## Calculated density and mean nearest-neighbour distance of crystals that contain strontium

The table lists the density and mean nearest-neighbour distance of 9 crystals that contain strontium. All values were calculated with MACE-MPA-0 in MACE.

```
crystal     structure  density (g/cm³)  mean nearest-neighbour distance (Å)
BaSrBi6        P4/mmm             9.12                                3.583
SrCd             R-3m             4.22                                3.439
BaSrO2          P-3m1             5.45                                2.687
SrCa3F8         Pm-3m             3.36                                2.423
Sr2ZrSnO6       Fm-3m             5.60                                2.236
Ba3SrTa2O9      P-3m1             6.91                                2.196
Sr2TaGaO6       Fm-3m             6.81                                2.159
Sr2TiSnO6       Fm-3m             5.59                                2.148
Sr2TaAlO6      P4/mmm             6.39                                2.107
```

The highest density in the table is that of BaSrBi6. The lowest is that of SrCa3F8. The density does not follow the mean nearest-neighbour distance in any clear way. Neither rises nor falls with the other. The mean density is 7.16 g/cm³ for the 3 crystals that contain barium. It is 5.33 g/cm³ for the others.